# Results for crystals of space group P2_1/m that contain germanium: band gap, lattice parameter b and lattice parameter c

The table lists the band gap, lattice parameter b and lattice parameter c of 8 crystals of space group P2_1/m that contain germanium. All values come from calculations with LDA in CP2K.

| crystal | band gap (eV) | b (Å) | c (Å) |
|---|---|---|---|
| GeSnO4 | 1.520 | 3.8022 | 9.6744 |
| Ge2SnN4 | 1.732 | 3.1493 | 8.2388 |
| Ge3P2N2 | 0.339 | 3.5478 | 8.8667 |
| Ti2Ni2SiGe | 0.000 | 3.6167 | 6.9370 |
| Ge3Sn | 0.000 | 4.0658 | 7.1253 |
| SiGe | 0.449 | 3.8803 | 7.7627 |
| SiGeSn2 | 0.166 | 4.2177 | 7.3016 |
| Ge2SiN4 | 3.467 | 2.9894 | 7.8285 |

- The lattice parameter c and the band gap mostly rise together: a larger lattice parameter c usually comes with a larger band gap.
- One exception involves GeSnO4 and Ge2SiN4. The lattice parameter c of GeSnO4 (9.6744 Å) exceeds that of Ge2SiN4 (7.8285 Å), while its band gap (1.520 eV) is smaller than that of Ge2SiN4 (3.467 eV).
- The lattice parameter c hardly differs between SiGe and Ge2SiN4, at 7.7627 Å and 7.8285 Å, while the band gap differs clearly, at 0.449 eV and 3.467 eV.
- The 4 crystals that contain silicon have a mean lattice parameter c of 7.4574 Å, the others a mean of 8.4763 Å.
- The lattice parameter c ranges from 6.9370 Å for Ti2Ni2SiGe to 9.6744 Å for GeSnO4.